Crystals of space group P1 and their band gaps

Below you'll find band gaps for 8 crystals of space group P1. These are calculated values. I used GPAW with r2SCAN. The mean atomic mass column comes straight from the formula, not from the calculations.

```
crystal	mean atomic mass (u)	band gap (eV)
SnO2	50	2.931
MgZn3Cd4O8	50	0.646
GeO2	35	4.371
WMoS3O	65	0.000
La3Y3TaNbO14	54	3.648
SiO2	20	6.577
TaV3O10	35	2.074
CdHg5Te6	157	0.858
```

SiO2 has the largest band gap, at 6.577 eV. WMoS3O has the smallest, at 0.000 eV. There is a rough inverse trend. A higher mean atomic mass mostly comes with a smaller band gap. La3Y3TaNbO14 and TaV3O10 go against this. La3Y3TaNbO14 has the higher mean atomic mass of the two (54 u against 35 u), but its band gap is larger: 3.648 eV against 2.074 eV. The series SiO2 6.577 eV, GeO2 4.371 eV, SnO2 2.931 eV changes just one element, down a group. The band gap drops each time.